Crystals that contain vanadium: elastic constant C33, density and Young's modulus

I calculated the elastic constant C33, density and Young's modulus of 12 crystals that contain vanadium with MACE-MPA-0 in MACE, and the results are in the table below.

| crystal | structure | C33 (GPa) | density (g/cm³) | Young's modulus (GPa) |
|---|---|---|---|---|
| Li4TaV2BiO12 | R3 | 179.3 | 5.58 | 124.80 |
| VNiSi4 | R-3m | 179.0 | 4.35 | 146.26 |
| V6PdPt | P4/mmm | 237.5 | 9.12 | 162.25 |
| Hf2VRh | P4/mmm | 258.5 | 11.98 | 164.95 |
| TaVSi2 | R-3m | 150.3 | 7.93 | 164.96 |
| Ti2V2SiGe | P4mm | 314.4 | 5.62 | 180.90 |
| VAlO3 | R32 | 297.5 | 4.34 | 217.65 |
| HfVO4 | P-42_1m | 375.1 | 7.04 | 236.10 |
| Nb4VAlN6 | P3m1 | 361.8 | 7.25 | 258.68 |
| VSi2 | I4/mmm | 462.6 | 4.68 | 292.20 |
| ZrHfVN3 | P-3m1 | 375.5 | 9.22 | 296.81 |
| TiVCN | P3m1 | 492.9 | 5.62 | 371.93 |

Comparing the Young's modulus with the density, there is no clear relation between them for this set of crystals.